We calculated the distance to the site's neighbours and density of states near the Fermi level of 8 boron-doped crystals with r2SCAN, using the unnamed plane-wave code, and collected the results in the table.

\begin{tabular}{lrrrr}
\hline
crystal & crystal structure & defect & mean distance to neighbours (Å) & DOS within 0.4 eV of the Fermi level (states/eV per atom) \\
\hline
ZrHfN & Cmmm & B-doped, cell of 24 atoms & 2.335 & 0.4 \\
ZrHfTiN3 & Imm2 & B-doped, cell of 30 atoms & 2.236 & 0.4 \\
TiTaCN & R3m & B-doped, cell of 28 atoms & 2.178 & 0.3 \\
NbO & Pm-3m & B-doped, cell of 24 atoms & 2.127 & 0.3 \\
Zr2Hf2CN3 & R3m & B-doped, cell of 32 atoms & 2.321 & 0.3 \\
Ge & R-3 & B-doped, cell of 32 atoms & 2.162 & 0.1 \\
Si3Ge3Sn2C2 & Cm & B-doped, cell of 30 atoms & 1.972 & 0.1 \\
Si11Pb & P3m1 & B-doped, cell of 48 atoms & 2.121 & 0.1 \\
\hline
\end{tabular}

As a rule, the larger the distance to the site's neighbours, the higher the density of states near the Fermi level, though not without exceptions. Not every pair follows this. For B-doped Zr2Hf2CN3 and B-doped ZrHfTiN3 the distance to the site's neighbours is 2.321 Å and 2.236 Å, and the density of states near the Fermi level is 0.3 states/eV per atom and 0.4 states/eV per atom, so B-doped Zr2Hf2CN3 has the larger distance to the site's neighbours but the lower density of states near the Fermi level.

Averaged over the 3 crystals that contain zirconium, the distance to the site's neighbours is 2.297 Å. The remaining crystals average 2.112 Å. With 2.127 Å and 2.121 Å, B-doped NbO and B-doped Si11Pb are close in distance to the site's neighbours, yet their density of states near the Fermi level is quite different, 0.3 states/eV per atom and 0.1 states/eV per atom. B-doped ZrHfN has the largest distance to the site's neighbours, 2.335 Å, and B-doped Si3Ge3Sn2C2 the smallest, 1.972 Å.